Computed density of states near the Fermi level and outward shift of the neighbours for point defects in crystals that contain phosphorus

Using VASP with PBEsol, the density of states near the Fermi level and outward shift of the neighbours were calculated for 16 point defects in crystals that contain phosphorus, and the results are collected below.

| crystal | crystal structure | defect | DOS within 0.4 eV of the Fermi level (states/eV per atom) | mean outward shift of neighbours (Å) |
|---|---|---|---|---|
| Ga6AsP2N3 | Cm | Ga vacancy (site 1 of 6), cell of 23 atoms | 0.207 | −0.38 |
| AlB2As2P | P3m1 | B-on-P antisite (site 1 of 2), cell of 48 atoms | 0.090 | −0.17 |
| InBP2 | R3m | B-on-P antisite (4-fold site), cell of 28 atoms | 0.162 | −0.15 |
| TiOsP | P-62m | P vacancy (next to 3 Os and 6 Ti), cell of 26 atoms | 0.521 | −0.12 |
| Hf2Nb2PC2N | I4/mmm | P vacancy, cell of 31 atoms | 0.382 | −0.09 |
| TaP4 | C2/c | P vacancy (next to 3 P and 1 Ta), cell of 29 atoms | 0.402 | −0.05 |
| Ga3BSbP3 | P3m1 | P-on-Ga antisite (site 2 of 3), cell of 32 atoms | 0.228 | −0.04 |
| ZrCuSiP | P4/nmm | Zr vacancy, cell of 31 atoms | 0.261 | −0.04 |
| TaWMoP3 | Amm2 | P vacancy (next to 4 Ta and 2 W), cell of 29 atoms | 0.466 | −0.01 |
| MoP | P6_3/mmc | P-on-Mo antisite (site 2 of 2), cell of 32 atoms | 0.426 | −0.01 |
| TaWMo2P4 | Amm2 | P vacancy (next to 3 Mo, 2 Ta and 1 W), cell of 23 atoms | 0.533 | 0.01 |
| BaNi2P4 | I4/mmm | Ni vacancy, cell of 27 atoms | 0.369 | 0.05 |
| Cu6AsP | P4/mmm | As-on-Cu antisite (next to 4 As and 8 Cu), cell of 32 atoms | 0.287 | 0.06 |
| ZrTi3P2Te4 | – | Ti vacancy (site 2 of 3), sheet, cell of 19 atoms | 0.525 | 0.06 |
| Ga3SbP2 | P3m1 | Sb-on-P antisite (site 2 of 2), cell of 24 atoms | 0.058 | 0.17 |
| SrCuP | P6_3/mmc | P vacancy, cell of 23 atoms | 0.264 | 0.27 |

In terms of density of states near the Fermi level, the P vacancy in TaWMo2P4 (0.533 states/eV per atom) and the Sb-on-P antisite in Ga3SbP2 (0.058 states/eV per atom) mark the two ends of the range. No clear relation between density of states near the Fermi level and outward shift of the neighbours is evident in this table.